The table below collects the electron affinity, ionisation energy and minimum direct gap for 9 films that contain zinc. Every value comes from an HSE06@PBE calculation carried out in GPAW. The calculations start from crystal structures that had previously been relaxed with PBE.

| crystal | crystal structure | film | electron affinity (eV) | ionisation energy (eV) | minimum direct gap (eV) |
|---|---|---|---|---|---|
| MgZn2CdO4(11-20) | P3m1 | 6.7 Å | 4.3 | 7.131 | 2.82 |
| CdZnS2(11-20) | R3m | 6.0 Å | 3.7 | 6.705 | 2.99 |
| Zn4TeS3(10-10) | – | 13 Å, Te at the surface | 3.4 | 4.941 | 1.54 |
| ZnP2(001) | P2_1/c | 3.7 Å | 4.3 | 5.748 | 1.49 |
| Zn2TeSe(11-20) | P3m1 | 4.2 Å | 2.9 | 6.413 | 3.51 |
| Mg2ZnO3(001) | Immm | 18.1 Å | 2.7 | 5.797 | 3.11 |
| ZnTe(110) | zinc blende | 6.5 Å | 3.3 | 5.767 | 2.55 |
| Zn3CdHg2Se6(010) | Cm | 12.7 Å | 4.5 | 6.153 | 1.63 |
| BaZnPF(100) | P4/nmm | 6.3 Å | 2.7 | 4.235 | 1.63 |

- In general, the ionisation energy follows the minimum direct gap: where the minimum direct gap is larger, the ionisation energy is usually higher too.
- Set against MgZn2CdO4(11-20), Zn2TeSe(11-20) breaks the pattern: with 3.51 eV its minimum direct gap is larger than the 2.82 eV of MgZn2CdO4(11-20), but with 6.413 eV its ionisation energy is lower than the 7.131 eV of MgZn2CdO4(11-20).
- The same kind of departure appears when BaZnPF(100) is compared with ZnP2(001). The minimum direct gap of BaZnPF(100) is larger, at 1.63 eV versus 1.49 eV, while its ionisation energy is lower, at 4.235 eV versus 5.748 eV.
- The minimum direct gap is largest for Zn2TeSe(11-20), with 3.51 eV, and smallest for ZnP2(001), with 1.49 eV.